Values of volume per atom and density for 14 crystals that contain hafnium are given below. They were computed with Quantum ESPRESSO using PBE.

\begin{tabular}{lrrr}
\hline
crystal & structure & volume per atom (Å³) & density (g/cm³) \\
\hline
ScHf4N5 & I4/m & 11.639 & 11.83 \\
ZrHf4Pb5O15 & Cmm2 & 14.700 & 9.40 \\
HfTi2NbN4 & Pmm2 & 10.484 & 8.38 \\
HfTa2NbO8 & Imm2 & 12.218 & 8.62 \\
ZrHfTi2Si4 & Pm & 16.273 & 6.09 \\
Hf5Ti3C4 & P3m1 & 15.026 & 9.98 \\
Y2Zr3Hf2Ti & Fmm2 & 24.246 & 7.33 \\
HfTi2NbO8 & Pmmm & 11.600 & 5.91 \\
HfTiN2 & P4/mmm & 10.793 & 9.78 \\
Ba3HfO5 & I4/mcm & 19.258 & 6.42 \\
HfSnO4 & C2/m & 14.274 & 7.00 \\
Hf2GeO6 & Immm & 10.547 & 9.19 \\
HfTiO4 & P-42\_1m & 11.748 & 6.84 \\
Zr2HfMoC4 & Cm & 12.123 & 8.65 \\
\hline
\end{tabular}

There is no evident relation between volume per atom and density among these crystals. Density follows from two quantities: the mean atomic mass and the volume per atom. In units of u and Å³, their ratio times 1.6605 is the density in g/cm³.